### Mean nearest-neighbour distance and surface energy for a set of films with (110) faces

The mean nearest-neighbour distance and surface energy of 7 films with (110) faces were calculated with PBE in SIESTA, and the results are collected in the following table.

| crystal | crystal structure | film | mean nearest-neighbour distance (Å) | surface energy (J/m²) |
|---|---|---|---|---|
| SrCl2(110) | fluorite | 22.0 Å | 3.008 | 0.31 |
| Pb2TeS(110) | P4/mmm | 6.3 Å | 2.905 | 0.10 |
| MgAu(110) | CsCl type | 4.6 Å | 2.835 | 1.03 |
| BN(110) | zinc blende | 9.0 Å | 1.534 | 3.07 |
| Al(110) | fcc | 8.5 Å | 2.822 | 1.09 |
| TiN(110) | rock salt | 7.5 Å | 2.033 | 2.80 |
| Li2AlAg(110) | F-43m | 4.4 Å | 2.646 | 0.88 |

Mean nearest-neighbour distance and surface energy are negatively correlated in this set: crystals whose mean nearest-neighbour distance is larger mostly have a lower surface energy. One exception concerns SrCl2(110) and Pb2TeS(110). The mean nearest-neighbour distance is larger for SrCl2(110) (3.008 Å) than for Pb2TeS(110) (2.905 Å), whereas the surface energy is higher for SrCl2(110) (0.31 J/m²) than for Pb2TeS(110) (0.10 J/m²). BN(110) and Pb2TeS(110) mark the two ends of the surface energy range, at 3.07 J/m² and 0.10 J/m² respectively.